Here you will find 6 crystals that contain nitrogen, each with its minimum optical phonon frequency and band gap as calculated in SIESTA at the revPBE+D3(BJ) level.

| crystal | min. optical phonon at Γ (cm⁻¹) | band gap (eV) |
|---|---|---|
| Sn3N4 (P6_3/m) | −105.00 | 0.00 |
| Si3N4 (I-43d) | 269.86 | 4.09 |
| ZnSiN2 (R3m) | 158.12 | 0.84 |
| Ge3N4 (I-43d) | 135.14 | 1.79 |
| MgSnN2 (R3m) | 117.16 | 0.00 |
| GaInN2 (R3m) | 96.10 | 0.25 |

The minimum optical phonon frequency mostly rises along with the band gap. It does not hold for Ge3N4 and ZnSiN2. Here the crystal with the larger band gap, Ge3N4 (1.79 eV against 0.84 eV), is also the one whose minimum optical phonon frequency is lower (135.14 cm⁻¹ against 158.12 cm⁻¹).

If a phonon frequency below is negative, read it as imaginary. That is a sign the structure, in this form, is not stable.